Below are Poisson's ratio, Young's modulus and maximum zone-centre phonon frequency without LO shift for 9 crystals of space group P6_3/mmc. These are calculated values, obtained with LDA in SIESTA 5.4.2. Mean atomic masses are given from the formula and are not calculation results.

| crystal | Poisson's ratio | Young's modulus (GPa) | mean atomic mass (u) | max. phonon at Γ, no LO shift (cm⁻¹) |
|---|---|---|---|---|
| NaTaO2 | 0.217 | 311 | 59.0 | 684.9 |
| Si | 0.234 | 149 | 28.1 | 515.3 |
| BP | 0.233 | 118 | 20.9 | 994.8 |
| WSe2 | 0.197 | 116 | 113.9 | 307.3 |
| InCuO2 | 0.398 | 88 | 52.6 | 736.2 |
| GaS | 0.238 | 59 | 50.9 | 372.3 |
| HfSe2 | 0.330 | 47 | 112.1 | 230.5 |
| Na3As | 0.248 | 40 | 36.0 | 223.6 |
| Na3Sb | 0.241 | 36 | 47.7 | 207.4 |

InCuO2 and WSe2 mark the two ends of the Poisson's ratio range. The value is 0.398 for InCuO2 and 0.197 for WSe2. In most cases, the crystal with the higher Poisson's ratio has the lower Young's modulus. The tendency does not hold for InCuO2 and Na3Sb. Here InCuO2 has the higher Poisson's ratio, 0.398 against 0.241, but a higher Young's modulus, 88 GPa against 36 GPa. Another case is Si compared with WSe2. Si has the higher Poisson's ratio of the two, 0.234, while WSe2 has 0.197. However, the Young's modulus of Si is 149 GPa, which is higher than the value for WSe2, 116 GPa.